Values of density and mean nearest-neighbour distance calculated for crystals with the half-Heusler structure

We calculated the density and mean nearest-neighbour distance of 12 crystals with the half-Heusler structure with PBEsol+D3 in SIESTA 5.4.2 and list the results below. Unlike the other columns, the mean atomic mass comes from the formula, not from the calculations.

| crystal | density (g/cm³) | mean nearest-neighbour distance (Å) | mean atomic mass (u) |
|---|---|---|---|
| LiHgAs | 7.8 | 2.70 | 94 |
| LiCdAs | 5.4 | 2.68 | 65 |
| LiZnN | 5.1 | 2.09 | 29 |
| LiZnAs | 5.0 | 2.52 | 49 |
| LiInSi | 4.2 | 2.68 | 50 |
| LiZnP | 3.8 | 2.44 | 34 |
| LiGaSi | 3.5 | 2.53 | 35 |
| CsNaSe | 3.4 | 3.35 | 78 |
| LiMgAs | 3.1 | 2.65 | 35 |
| CaHF | 2.6 | 2.33 | 20 |
| KNaSe | 2.5 | 3.11 | 47 |
| LiAlSi | 2.0 | 2.55 | 21 |

Crystals with a larger mean nearest-neighbour distance tend to have a higher mean atomic mass as well. One departure from this trend concerns LiMgAs and LiZnAs. Although the mean nearest-neighbour distance of LiMgAs is larger (2.65 Å versus 2.52 Å), its mean atomic mass is lower (35 u versus 49 u). Another counterexample concerns KNaSe and LiCdAs. Although KNaSe has the larger mean nearest-neighbour distance of the two (3.11 Å versus 2.68 Å), its mean atomic mass is lower (47 u versus 65 u). In the series LiZnN 2.09 Å, LiZnP 2.44 Å, LiZnAs 2.52 Å, where a single element descends one group of the periodic table, the mean nearest-neighbour distance grows at each step. At the top of the mean nearest-neighbour distance scale stands CsNaSe with 3.35 Å, at the bottom LiZnN with 2.09 Å.